### Formation energy and mean nearest-neighbour distance of crystals that contain zirconium

The table lists 9 crystals that contain zirconium. For each, it gives the formation energy and mean nearest-neighbour distance. All values were calculated with LDA in SIESTA.

| crystal | formation energy (eV/atom) | mean nearest-neighbour distance (Å) |
|---|---|---|
| ZrC2 (I4_1/amd) | 1.69 | 2.1725 |
| Zr3Tl (Pm-3n) | -0.21 | 2.8539 |
| ZrAl (Cmcm) | -0.48 | 2.7341 |
| ZrTaAlC (P3m1) | -0.66 | 2.3684 |
| Zr4CN (P2/c) | -1.16 | 2.2350 |
| ZrTiS4 (P-4m2) | -1.43 | 2.4613 |
| Zr5SiN8 (F-43m) | -1.92 | 2.0003 |
| Sr2ZrPdO6 (Fm-3m) | -2.88 | 2.1248 |
| ZrHfSi2O8 (I-4) | -3.60 | 1.7283 |

A higher formation energy mostly goes with a larger mean nearest-neighbour distance. The link is not strict. Not every pair fits. ZrC2 has the higher formation energy, 1.69 eV/atom compared with -1.43 eV/atom for ZrTiS4. Its mean nearest-neighbour distance, 2.1725 Å, is smaller than the 2.4613 Å of ZrTiS4.

A calculated result says nothing about synthesis. Some of these crystals have only been predicted.